Computed distance to the site's neighbours and substitution energy of point defects in crystals that contain zirconium

The table below lists the distance to the site's neighbours and substitution energy of 20 point defects in crystals that contain zirconium, calculated with PET-OMat-S in UPET.

```
crystal    crystal structure                                                             defect  mean distance to neighbours (Å)  substitution energy (eV)
ZrPtGe          half-Heusler                                         Lu-doped, cell of 24 atoms                           2.7599                     -0.06
ZrHfO4                 P-4m2                                         Cu-doped, cell of 24 atoms                           2.0001                     11.31
Zr3Ag                 P4/mmm  Zn-doped, −1% biaxial strain in the (001) plane, cell of 32 atoms                           3.0597                     -0.65
Zr5Si3              P6_3/mcm                                         Al-doped, cell of 48 atoms                           2.9591                      1.31
Zr2HfCN2                P3m1                                         Sn-doped, cell of 24 atoms                           2.4081                      5.96
ZrC                rock salt                                         Ti-doped, cell of 32 atoms                           2.2975                      0.57
ZrTiCN                   R3m                                         Ge-doped, cell of 32 atoms                           2.4511                      3.27
ZrTiN2                  Amm2                                         Hf-doped, cell of 24 atoms                           2.2390                     -0.22
Zr2HfTiO8                I-4                                         La-doped, cell of 48 atoms                           2.3598                      1.78
BaZrO3      cubic perovskite                                         Rb-doped, cell of 40 atoms                           3.0591                      3.62
ZrTiSe4                    –                                  Cl-doped, sheet, cell of 36 atoms                           2.7006                     -1.18
ZrHf2BC2                P3m1                                         Nb-doped, cell of 24 atoms                           2.3343                      0.11
ZrWN2                  P-6m2                                          B-doped, cell of 32 atoms                           2.2168                      1.22
Zr2V3Fe                 R-3m                                         Mo-doped, cell of 24 atoms                           2.9874                      0.30
ZrTiSi2               Pmn2_1                                          V-doped, cell of 32 atoms                           2.6179                      0.92
Zr2Cu                 I4/mmm                                         Zn-doped, cell of 27 atoms                           2.9843                     -0.13
ZrHfTiN3                P3m1                                         Sc-doped, cell of 24 atoms                           2.2617                     -0.61
ZrN                rock salt                                         As-doped, cell of 32 atoms                           2.5126                      4.51
Mg2ZrO4                 Imma                                         La-doped, cell of 28 atoms                           2.3436                      3.74
ZrSi2                   Cmcm                                         Hf-doped, cell of 30 atoms                           2.8095                      0.27
```

Of all the crystals here, Zn-doped Zr3Ag has the largest distance to the site's neighbours (3.0597 Å), while Cu-doped ZrHfO4 has the smallest (2.0001 Å). I don't see a clear connection between the distance to the site's neighbours and the substitution energy in these results. The 5 crystals that contain hafnium have a mean distance to the site's neighbours of 2.2728 Å, the others one of 2.6665 Å. These are neutral defects, and the energies count atoms as exchanged with the pure elements.